Calculated volume per atom and bulk modulus of crystals of two elements

Calculations with PBE in the unnamed plane-wave code supply the volume per atom and bulk modulus of 8 crystals of two elements, and these values make up the table below. It should be kept in mind that the mean atomic mass follows from the formula alone and is not a computed result.

| crystal | structure | volume per atom (Å³) | bulk modulus (GPa) | mean atomic mass (u) |
|---|---|---|---|---|
| Si7Sn | Pm | 22.084 | 78.1 | 39 |
| Na2Te | P6_3/mmc | 28.378 | 20.5 | 58 |
| CdO | rock salt | 13.546 | 126.6 | 64 |
| GaAs | rock salt | 19.597 | 70.5 | 72 |
| GeSn | zinc blende | 30.030 | 45.4 | 96 |
| In5Sb3 | I4/mmm | 27.829 | 41.1 | 117 |
| InSb | P4/mmm | 27.791 | 45.2 | 118 |
| PtTe2 | Pa-3 | 24.915 | 91.8 | 150 |

A higher bulk modulus is generally accompanied by a smaller volume per atom in this table. Consider, as a counterexample, GeSn and In5Sb3. The bulk modulus is 45.4 GPa for GeSn and 41.1 GPa for In5Sb3, whereas the volume per atom is 30.030 Å³ and 27.829 Å³, so the volume per atom of GeSn is larger despite its higher bulk modulus.